The following table holds the volume per atom, density of states near the Fermi level and Fermi velocity of 12 crystals of two elements. All values come from calculations with rSCAN in VASP.

```json
[
  {"crystal": "HfRh3 (Cu3Au type)", "volume per atom (Å³)": 14.94, "DOS within 0.2 eV of the Fermi level (states/eV per atom)": 0.793, "mean Fermi velocity (×10⁵ m/s)": 4.7},
  {"crystal": "InPd (CsCl type)", "volume per atom (Å³)": 17.51, "DOS within 0.2 eV of the Fermi level (states/eV per atom)": 0.320, "mean Fermi velocity (×10⁵ m/s)": 11.3},
  {"crystal": "CoSi2 (fluorite)", "volume per atom (Å³)": 12.49, "DOS within 0.2 eV of the Fermi level (states/eV per atom)": 0.320, "mean Fermi velocity (×10⁵ m/s)": 8.0},
  {"crystal": "YMg (CsCl type)", "volume per atom (Å³)": 27.61, "DOS within 0.2 eV of the Fermi level (states/eV per atom)": 1.185, "mean Fermi velocity (×10⁵ m/s)": 3.4},
  {"crystal": "ReW3 (P4/mmm)", "volume per atom (Å³)": 15.45, "DOS within 0.2 eV of the Fermi level (states/eV per atom)": 0.609, "mean Fermi velocity (×10⁵ m/s)": 5.8},
  {"crystal": "TaV (P-3m1)", "volume per atom (Å³)": 16.18, "DOS within 0.2 eV of the Fermi level (states/eV per atom)": 1.448, "mean Fermi velocity (×10⁵ m/s)": 2.5},
  {"crystal": "YIn (CsCl type)", "volume per atom (Å³)": 26.42, "DOS within 0.2 eV of the Fermi level (states/eV per atom)": 0.478, "mean Fermi velocity (×10⁵ m/s)": 4.8},
  {"crystal": "ZrN (NiAs type)", "volume per atom (Å³)": 12.50, "DOS within 0.2 eV of the Fermi level (states/eV per atom)": 0.321, "mean Fermi velocity (×10⁵ m/s)": 4.9},
  {"crystal": "ScNi (CsCl type)", "volume per atom (Å³)": 15.58, "DOS within 0.2 eV of the Fermi level (states/eV per atom)": 0.620, "mean Fermi velocity (×10⁵ m/s)": 6.5},
  {"crystal": "Ba2N (R-3m)", "volume per atom (Å³)": 35.49, "DOS within 0.2 eV of the Fermi level (states/eV per atom)": 0.537, "mean Fermi velocity (×10⁵ m/s)": 3.1},
  {"crystal": "InAu (P4/mmm)", "volume per atom (Å³)": 20.69, "DOS within 0.2 eV of the Fermi level (states/eV per atom)": 0.368, "mean Fermi velocity (×10⁵ m/s)": 11.8},
  {"crystal": "AgAu (P4/mmm)", "volume per atom (Å³)": 17.37, "DOS within 0.2 eV of the Fermi level (states/eV per atom)": 0.282, "mean Fermi velocity (×10⁵ m/s)": 12.9}
]
```

In this table the Fermi velocity and the volume per atom show no clear relation. Ba2N has the largest volume per atom in the table (35.49 Å³), and CoSi2 has the smallest volume per atom (12.49 Å³).